Calculated effective hole mass, effective electron mass and band gap of crystals that contain oxygen

Below are 6 crystals that contain oxygen. For each one the effective hole mass, effective electron mass and band gap were calculated with rev-vdW-DF2, using VASP. All structures were first relaxed. This was done with PBE.

\begin{tabular}{lrrrr}
\hline
crystal & structure & hole mass (mₑ) & electron mass (mₑ) & band gap (eV) \\
\hline
SiCO4 & Cc & 4.18 & 0.72 & 5.623 \\
NaLaHf2O6 & I-42m & 1.23 & 1.51 & 3.901 \\
NaLaZr2O6 & I-42m & 1.27 & 1.29 & 3.663 \\
Zr3GeO8 & P2/m & 2.01 & 0.59 & 2.247 \\
BaSrZrTiO6 & Pm & 1.38 & 0.69 & 2.239 \\
TiSnPb2O6 & P4mm & 0.63 & 0.55 & 2.062 \\
\hline
\end{tabular}

There is a trend. A larger band gap tends to go with a larger effective electron mass. The trend fails for SiCO4 and NaLaHf2O6. Their band gap values are 5.623 eV and 3.901 eV. Their effective electron mass values are 0.72 mₑ and 1.51 mₑ. The effective electron mass of SiCO4 is smaller, although its band gap is larger. Now group the crystals. Those that contain zirconium number 3. Their band gap averages 2.716 eV, against 3.862 eV for the others. The calculations say nothing about whether each crystal can actually be made. Some of them exist only on paper.